Distance to the site's neighbours and density of states near the Fermi level of point defects in crystals that contain silicon

The table below lists 10 point defects in crystals that contain silicon with their distance to the site's neighbours and density of states near the Fermi level. All values were calculated with PBEsol in the unnamed code.

| crystal | crystal structure | defect | mean distance to neighbours (Å) | DOS within 0.4 eV of the Fermi level (states/eV per atom) |
|---|---|---|---|---|
| CoSi | CsCl type | 6.25% Zn | 2.48 | 0.72 |
| Si6GeC5 | Cm | Bi-doped, cell of 48 atoms | 2.49 | 0.08 |
| CuRh2Si | Heusler | Ru-doped, cell of 32 atoms | 2.51 | 0.55 |
| CoNiSi2 | Pmn2_1 | 25% Sb, −1.5% biaxial strain in the (100) plane | 2.57 | 0.34 |
| NiSi2 | fluorite | Sc-doped, cell of 24 atoms | 2.59 | 0.33 |
| ZrHf4Ti2IrSi8 | Pm | Ni-doped, cell of 32 atoms | 2.60 | 0.43 |
| SiGeSn | P3m1 | Tl-doped, cell of 24 atoms | 2.61 | 0.15 |
| WSi2 | I4/mmm | Pd-doped, cell of 27 atoms | 2.64 | 0.18 |
| Ta2Si | I4/mcm | 25% Sn | 2.73 | 0.60 |
| Ir4SiGe3 | R3 | Ni-doped, cell of 32 atoms | 2.79 | 0.42 |

In this table, the distance to the site's neighbours and the density of states near the Fermi level show no clear relation.